The table lists the band gap, density and lattice parameter c of 10 crystals with the wurtzite structure, calculated with PBEsol in GPAW.

```
crystal  band gap (eV)  density (g/cm³)  c (Å)
InSe              0.00             5.28   8.43
GeTe              0.21             5.10   6.01
BSb               0.73             6.23   6.06
YSe               0.00             4.61   8.27
GeSe              0.50             4.63   5.68
WC                0.00            13.17   5.97
CuH               0.58             6.88   4.50
InSi              0.00             4.58   7.69
PtTe              0.00            10.43   7.45
CuBr              0.44             5.39   6.52
```

As a rule, where the band gap is larger, the lattice parameter c is smaller. Exceptions exist. For CuBr, the band gap is 0.44 eV and the lattice parameter c 6.52 Å, for WC they are 0.00 eV and 5.97 Å, so the band gap of CuBr is larger while its lattice parameter c is larger.

PBEsol usually gives band gaps below the measured values.